For 13 crystals of four elements, the effective electron mass and band gap were calculated with mBJ using VASP 6.6.1, and the results are given below. The calculations used crystal structures that had been relaxed beforehand with PBE.

| crystal | electron mass (mₑ) | band gap (eV) |
|---|---|---|
| TaSn2BiO6 (Pmm2) | 1.0 | 2.506 |
| Y2ScInN4 (R3m) | 0.5 | 1.757 |
| HfSiN2O (Cm) | 1.6 | 4.509 |
| ScAl2InN4 (Pm) | 0.3 | 3.097 |
| ScGa3In2N6 (Pm) | 0.2 | 1.675 |
| LiZr2PO6 (P4/mmm) | 0.6 | 0.580 |
| CdHg4Se4S (Imm2) | 0.1 | 0.362 |
| ZrHf2SnO8 (I-42m) | 1.4 | 4.978 |
| KLaTi2O6 (Amm2) | 1.3 | 3.018 |
| AlGa2P2N (P3m1) | 0.2 | 0.681 |
| MgTa2SnO8 (Amm2) | 1.3 | 3.466 |
| LaLuNb2O8 (I-4) | 4.0 | 4.751 |
| Mg2GeSnO6 (R3) | 0.4 | 4.690 |

Crystals with a larger band gap mostly have a larger effective electron mass as well. Mg2GeSnO6 and KLaTi2O6 break the pattern. The band gap is 4.690 eV for Mg2GeSnO6 and 3.018 eV for KLaTi2O6, yet the effective electron mass of Mg2GeSnO6, 0.4 mₑ, is smaller than the 1.3 mₑ of KLaTi2O6. Although LaLuNb2O8 and Mg2GeSnO6 are close in band gap (4.751 eV against 4.690 eV), their effective electron masses are clearly apart: 4.0 mₑ for LaLuNb2O8 and 0.4 mₑ for Mg2GeSnO6. On average, the band gap is 3.562 eV for the 8 crystals that contain oxygen and 1.514 eV for the rest. The band gap of ZrHf2SnO8, 4.978 eV, is the largest value in the table, and that of CdHg4Se4S, 0.362 eV, is the smallest.